Using VASP and the PBEsol method, we computed the maximum zone-centre phonon frequency without LO shift, band gap, minimum optical phonon frequency and volume per atom for 16 crystals that contain lithium, and the table gathers them in one place.

```
crystal             max. phonon at Γ, no LO shift (cm⁻¹)  band gap (eV)  min. optical phonon at Γ (cm⁻¹)  volume per atom (Å³)
Li2InSn (Heusler)                                    294           0.00                               80                19.043
LiMgBi (P4/nmm)                                      332           0.00                               47                22.660
LiAgS (Cmcm)                                         415           1.65                               25                18.239
Li2AuAsSe4 (P-42m)                                   359           0.00                               20                23.758
NaLiCo2O4 (Pmm2)                                     642           0.00                               83                 9.434
LiTaO3 (P4/mbm)                                      898           2.35                             -195                11.314
LiAgGeN2 (P-4m2)                                     721           0.00                               14                11.853
LiO (P-62m)                                          899           1.89                              110                 8.053
LiGaS2 (P3m1)                                        472           0.55                               75                19.661
LiV2BiO7 (C2)                                        902           2.36                               92                13.717
LiInSe2 (P-4m2)                                      357           1.18                               59                25.645
Li2WO4 (spinel)                                      925           4.67                               95                10.725
Li4NF (R-3m)                                         642           0.73                              -66                 9.860
LiZnAl (P4mm)                                        348           0.00                              107                16.647
Li2PbO3 (C2/c)                                       609           1.17                               83                10.687
Li3OF (Pm-3m)                                        771           4.80                             -181                 9.727
```

There is a general tendency in the table for a larger volume per atom to go along with a lower maximum zone-centre phonon frequency without LO shift. The tendency does not hold everywhere. Compared with NaLiCo2O4, LiV2BiO7 has a larger volume per atom (13.717 Å³ against 9.434 Å³) but a higher maximum zone-centre phonon frequency without LO shift (902 cm⁻¹ against 642 cm⁻¹). Band gaps calculated with PBEsol are usually smaller than measured ones. The table gives the phonon frequencies of the structure. Where a frequency appears with a minus sign, it is in fact imaginary, and the structure in this form is unstable.